For 14 crystals of space group Pmm2, the formation energy and mean nearest-neighbour distance were calculated with r2SCAN+rVV10 in the unnamed code. The results are listed in the table below. The mean atomic mass follows from the formula of each crystal and therefore does not depend on the calculations.

| crystal | formation energy (eV/atom) | mean atomic mass (u) | mean nearest-neighbour distance (Å) |
|---|---|---|---|
| HfTi2GeO8 | -2.9487 | 39.6 | 1.887 |
| MgGe5O6 | -1.3644 | 40.3 | 1.951 |
| HfNb2GeO8 | -2.6454 | 47.1 | 1.985 |
| HfTi2GeS8 | -1.2254 | 50.3 | 2.373 |
| TiTaMo2S8 | -1.1668 | 56.4 | 2.415 |
| MgSn5O6 | -1.5968 | 59.5 | 2.128 |
| ReMo3S8 | -0.9107 | 60.9 | 2.391 |
| Sr2TaBiO6 | -2.6573 | 66.1 | 2.089 |
| NbMoSe3S | -0.9445 | 76.3 | 2.503 |
| HfTi2GeSe8 | -0.9382 | 81.6 | 2.507 |
| TiTaMo2Se8 | -0.8611 | 87.7 | 2.542 |
| ReMo3Se8 | -0.6075 | 92.2 | 2.514 |
| NiCu7Ag2Pt2 | -0.0110 | 92.5 | 2.583 |
| TiTaMo2Te8 | -0.3996 | 120.1 | 2.739 |

As a rule, a larger mean nearest-neighbour distance goes with a higher formation energy, though not in every case. Compare Sr2TaBiO6 (mean nearest-neighbour distance 2.089 Å, formation energy -2.6573 eV/atom) with MgGe5O6 (mean nearest-neighbour distance 1.951 Å, formation energy -1.3644 eV/atom). The mean nearest-neighbour distance is larger for Sr2TaBiO6, but the formation energy is lower, contrary to the tendency. In the series HfTi2GeO8 -2.9487 eV/atom, HfTi2GeS8 -1.2254 eV/atom, HfTi2GeSe8 -0.9382 eV/atom, one element is replaced at each step by the next element down its group, and the formation energy increases every time. The 5 crystals that contain oxygen have a mean formation energy of -2.2425 eV/atom. For the others the mean is -0.7850 eV/atom. NiCu7Ag2Pt2 has the highest formation energy in the table (-0.0110 eV/atom). The lowest formation energy is found for HfTi2GeO8 (-2.9487 eV/atom).